For 9 films that contain bismuth, the table gives the band gap, ionisation energy, mean nearest-neighbour distance and surface energy, as calculated with PBEsol in Quantum ESPRESSO.

<table>
<tr><th>crystal</th><th>crystal structure</th><th>film</th><th>band gap (eV)</th><th>ionisation energy (eV)</th><th>mean nearest-neighbour distance (Å)</th><th>surface energy (J/m²)</th></tr>
<tr><td>Na6BiSb(11-20)</td><td>P-6m2</td><td>10.7 Å</td><td>0.288</td><td>3.449</td><td>3.08</td><td>0.4</td></tr>
<tr><td>SrMg2Bi2(11-20)</td><td>P-3m1</td><td>9.6 Å</td><td>0.683</td><td>4.081</td><td>2.98</td><td>0.6</td></tr>
<tr><td>GaInBi2(11-20)</td><td>P3m1</td><td>9.2 Å</td><td>0.493</td><td>4.372</td><td>2.77</td><td>0.3</td></tr>
<tr><td>Sc2BiBrO4(101)</td><td>P4/mmm</td><td>10.8 Å</td><td>2.668</td><td>5.604</td><td>2.12</td><td>0.5</td></tr>
<tr><td>Bi2O3(001)</td><td>Pccn</td><td>5.6 Å</td><td>1.548</td><td>6.511</td><td>2.11</td><td>0.8</td></tr>
<tr><td>SrBi2O6(11-20)</td><td>P-31m</td><td>5.6 Å</td><td>0.857</td><td>7.107</td><td>2.09</td><td>0.9</td></tr>
<tr><td>AgBiO2(010)</td><td>C2/m</td><td>8.8 Å</td><td>1.171</td><td>4.626</td><td>2.06</td><td>0.4</td></tr>
<tr><td>AuBiO3(010)</td><td>Ama2</td><td>13.2 Å</td><td>0.815</td><td>5.434</td><td>2.03</td><td>0.6</td></tr>
<tr><td>BiVO4(001)</td><td>I4_1/a</td><td>5.8 Å</td><td>2.676</td><td>7.289</td><td>1.81</td><td>0.4</td></tr>
</table>

In most cases, the crystal with the larger band gap also has the higher ionisation energy. This does not hold for Sc2BiBrO4(101) and SrBi2O6(11-20). The band gap of Sc2BiBrO4(101), 2.668 eV, exceeds the 0.857 eV of SrBi2O6(11-20), but the ionisation energy of Sc2BiBrO4(101) is lower: 5.604 eV against 7.107 eV.

Range of the band gap: from 0.288 eV for Na6BiSb(11-20) to 2.676 eV for BiVO4(001). Mean band gap: 1.623 eV for the 6 crystals that contain oxygen, 0.488 eV for the rest.